Computed density of states near the Fermi level, bulk modulus and density for crystals that contain tin

With PBEsol in the unnamed code, the density of states near the Fermi level, bulk modulus and density were calculated for 11 crystals that contain tin, and the table collects the results.

```
crystal,structure,DOS within 0.2 eV of the Fermi level (states/eV per atom),bulk modulus (GPa),density (g/cm³)
AgAuSn,R3m,0.3,89,11.93
Ni3AuSn2,P6/mmm,0.6,137,10.32
InAg6Sn,P4/mmm,0.3,101,10.17
CdAg5Sn2,Pmm2,0.3,90,9.83
Cu3Sn,Pmmn,0.3,129,9.29
CuAgSn,I4/mmm,0.3,100,9.19
NiAgSn2,P-3m1,0.4,97,8.68
V6SnSb,Pm-3,1.1,184,7.78
ZnCdSn2O4,P4/mmm,0.2,125,7.21
YTiSn,P4/nmm,1.1,83,6.08
Cu2SiSnP4,I-4,0.5,92,4.34
```

In this table, the density and the bulk modulus show no clear connection. The bulk modulus ranges from 83 GPa for YTiSn to 184 GPa for V6SnSb.